For 8 crystals that contain silicon, the volumes per atom were computed at the SevenNet-l3i5 level in SevenNet and are listed here. Unlike the other columns, the mean atomic mass followed directly from the formula.

| crystal | structure | volume per atom (Å³) | mean atomic mass (u) |
|---|---|---|---|
| YVSi2O8 | I-4m2 | 11.094 | 27.0 |
| CaSi2 | R-3m | 22.044 | 32.1 |
| NbMoSi3C5 | P3m1 | 11.612 | 33.3 |
| TiSiGe | P2/c | 15.053 | 49.5 |
| Si3Sn | Fm-3m | 18.251 | 50.7 |
| Nb5SiB2 | I4/mcm | 14.412 | 64.3 |
| HfVSiC | R3m | 13.471 | 67.4 |
| TaNiSi | half-Heusler | 14.885 | 89.2 |

Of the crystals in the table, CaSi2 had the largest volume per atom (22.044 Å³) and YVSi2O8 the smallest volume per atom (11.094 Å³). Across the table, the mean atomic mass gave no clear indication of the volume per atom.

Calculations of this kind do not show whether all of these crystals can be made, and some of them exist only on paper.